Each of the 10 crystals of space group P4/mmm in the table has its mean nearest-neighbour distance, elastic constant C13 and maximum zone-centre phonon frequency without LO shift listed, as calculated with PBE in Quantum ESPRESSO.

```
crystal	mean nearest-neighbour distance (Å)	C13 (GPa)	max. phonon at Γ, no LO shift (cm⁻¹)
BaSrSO	2.8910	22.69	231
BaSrSeO	2.9585	18.80	189
CaAg2IN	2.5077	42.57	380
BaSrTeO	3.0973	13.52	183
K2CaIN	2.8346	12.71	367
Ba2NbAlO6	2.1511	100.05	649
Al2RhIr	2.6013	168.47	409
YScN2	2.3601	90.01	514
Li4PbSe2I2	2.6999	14.65	408
La2PN	2.8640	41.94	260
```

There is a tendency for the mean nearest-neighbour distance to be smaller in crystals whose elastic constant C13 is higher. An exception appears with BaSrSeO (elastic constant C13 18.80 GPa, mean nearest-neighbour distance 2.9585 Å) and K2CaIN (elastic constant C13 12.71 GPa, mean nearest-neighbour distance 2.8346 Å): the crystal with the higher elastic constant C13, BaSrSeO, has the larger mean nearest-neighbour distance. We find a further exception in BaSrSO and Li4PbSe2I2. Here BaSrSO has the higher elastic constant C13, 22.69 GPa versus 14.65 GPa, while its mean nearest-neighbour distance of 2.8910 Å is larger than the value of 2.6999 Å for Li4PbSe2I2. Al2RhIr tops the table in elastic constant C13 with 168.47 GPa, while K2CaIN comes last with 12.71 GPa.

These results do not show that each crystal can be made. Some of them exist only on paper.